Computed shear modulus and Debye temperature for crystals of space group Fm-3m

Using MACE, the shear modulus and Debye temperature were calculated at the MACE-MPA-0 level for 8 crystals of space group Fm-3m, and the values are summarised in the following table. It should be borne in mind that the mean atomic mass is determined by the formula and not by the calculations.

| crystal | shear modulus (GPa) | elastic Debye temperature (K) | mean atomic mass (u) |
|---|---|---|---|
| MnFeNi6 | 104 | 517.71 | 57.87 |
| Ba2TiRuO6 | 85 | 507.35 | 51.96 |
| Ba2ZrRuO6 | 81 | 482.12 | 56.29 |
| NaSr2BrO6 | 51 | 457.48 | 37.41 |
| Ba2HfRuO6 | 85 | 457.32 | 65.02 |
| Ba2NbRuO6 | 66 | 433.08 | 56.46 |
| Ba2TaSnO6 | 62 | 387.98 | 67.03 |
| Rb2PtBr6 | 6 | 121.29 | 93.94 |

The highest Debye temperature in the table is that of MnFeNi6 (517.71 K), and the lowest is that of Rb2PtBr6 (121.29 K). The shear modulus and the Debye temperature broadly increase together across the table. Ba2NbRuO6 and NaSr2BrO6 depart from this pattern: with 66 GPa against 51 GPa, Ba2NbRuO6 has the higher shear modulus, yet its Debye temperature of 433.08 K is lower than the 457.48 K found for NaSr2BrO6. The Debye temperature diminishes with each step down the group in the series Ba2TiRuO6 507.35 K, Ba2ZrRuO6 482.12 K, Ba2HfRuO6 457.32 K, in which all other elements are kept the same.